Calculations with optB88-vdW, performed in VASP 6.6.1, yield the Fermi velocity and density of states near the Fermi level of the 6 crystals of three elements listed below. The structures used here are those obtained earlier by relaxation with PBE+D3(BJ). Unlike the other columns, the mean atomic mass is obtained from the formula and not from calculation.

\begin{tabular}{lrrrr}
\hline
crystal & structure & mean atomic mass (u) & mean Fermi velocity (×10⁵ m/s) & DOS within 0.2 eV of the Fermi level (states/eV per atom) \\
\hline
YZrCl2 & R3m & 62.8 & 0.95 & 0.9 \\
NbSeS & R3m & 68.0 & 2.26 & 0.9 \\
TaTeSe & R3m & 129.2 & 2.69 & 0.8 \\
TaSbI & P3m1 & 143.2 & 4.11 & 0.7 \\
ReSeS & R3m & 99.1 & 3.38 & 0.7 \\
CuSnO2 & P4mm & 53.6 & 3.48 & 0.4 \\
\hline
\end{tabular}

The highest Fermi velocity in the table belongs to TaSbI, with 4.11 ×10⁵ m/s, and the lowest to YZrCl2, with 0.95 ×10⁵ m/s. Crystals with a higher density of states near the Fermi level tend to have a lower Fermi velocity. A counterexample is provided by TaSbI and CuSnO2. The density of states near the Fermi level is 0.7 states/eV per atom for TaSbI and 0.4 states/eV per atom for CuSnO2, so that of TaSbI is higher. The Fermi velocity is 4.11 ×10⁵ m/s for TaSbI and 3.48 ×10⁵ m/s for CuSnO2, so that of TaSbI is higher.